### Calculated mean nearest-neighbour distance and energy above the bulk for single layers

The table below lists the mean nearest-neighbour distance and energy above the bulk of 13 single layers, calculated with SevenNet-0+D3(BJ) in SevenNet 0.13.0.

```
crystal	mean nearest-neighbour distance (Å)	energy above the bulk (J/m²)
CuCl2	2.28	0.205
BiTeCl	2.98	0.241
W2MoSeS5	2.42	0.527
GaInSe2	2.57	0.296
InTe	2.83	0.330
GaIn3Se4	2.59	0.291
GaInS2	2.45	0.286
Bi2Sb2Te5Se	3.02	0.396
Sb2Te2S	2.90	0.441
MoS2	2.41	0.517
ZrMo2O8	1.81	0.455
MgAl2S4	2.26	0.291
GaInTe2	2.69	0.314
```

The lowest energy above the bulk belongs to CuCl2, at 0.205 J/m². The highest belongs to W2MoSeS5, at 0.527 J/m². In this table, the mean nearest-neighbour distance and the energy above the bulk are not related in any clear way.

BiTeCl and Bi2Sb2Te5Se have nearly the same mean nearest-neighbour distance (2.98 Å and 3.02 Å), but clearly different energies above the bulk: 0.241 J/m² against 0.396 J/m². If you separate the 3 crystals that contain molybdenum from the others, the mean energy above the bulk comes to 0.500 J/m² for them and 0.309 J/m² for the rest.